## Crystals that contain germanium: band gaps

The table lists the band gaps of 11 crystals that contain germanium, as calculated with PBE0@PBE in GPAW 26.7.0. All structures had been relaxed beforehand, with r2SCAN. The mean atomic mass column is obtained from the formula alone, not from the calculations.

| crystal | structure | mean atomic mass (u) | band gap (eV) |
|---|---|---|---|
| Si3GeO8 | P-4m2 | 23.7 | 7.524 |
| Si3GeO8 | P3 | 23.7 | 7.496 |
| Si2GeN4 | Imma | 26.4 | 3.880 |
| Si3Ge | Cmcm | 39.2 | 1.573 |
| MgZrCdGeO6 | R3 | 39.7 | 5.506 |
| Ba2ZnGe2O7 | P-42_1m | 49.8 | 5.902 |
| Tl2GeSnCl6 | Pm | 81.3 | 4.451 |
| Ru2Ge3 | P-4c2 | 84.0 | 1.426 |
| Ge2TeSe | Cm | 88.0 | 1.319 |
| GeSn2Te2Se | P3m1 | 107.4 | 1.118 |
| ZrGeTe4 | Cmc2_1 | 112.4 | 1.580 |

Band gap and mean atomic mass tend to run in opposite directions: where the band gap is larger, the mean atomic mass is mostly lower. This does not hold for every pair. Ba2ZnGe2O7 has a larger band gap than Si2GeN4 (5.902 eV against 3.880 eV), but a higher mean atomic mass (49.8 u against 26.4 u). Averaged over the 4 crystals that contain oxygen, the band gap is 6.607 eV. For the remaining crystals, the average is 2.192 eV.